## Computed densities of states near the Fermi level for a set of crystals of three elements

For 10 crystals of three elements, the densities of states near the Fermi level were calculated with AM05 in ABINIT. The values are given below. Relaxation of the structures had been done with PBE in advance. The column of mean atomic mass was obtained from the formula alone.

```
crystal          structure  mean atomic mass (u)  DOS within 0.2 eV of the Fermi level (states/eV per atom)
TiGa2Ag            Heusler                  73.8                                                        0.9
TiTaSi4               F222                  56.9                                                        0.3
NbCrC2               P-6m2                  42.2                                                        0.6
Ti3VB4                  Pm                  29.7                                                        0.5
ZnGa2Ir2            I4/mmm                 117.9                                                        0.5
BaTaO3    cubic perovskite                  73.3                                                        0.2
ZrNbC2               P-6m2                  52.0                                                        0.7
HfNbC2               P-6m2                  73.9                                                        0.7
NbSiC2                P3m1                  36.3                                                        0.6
TiAl2Ag            Heusler                  52.4                                                        0.9
```

In this set, the density of states near the Fermi level and the mean atomic mass appear unrelated.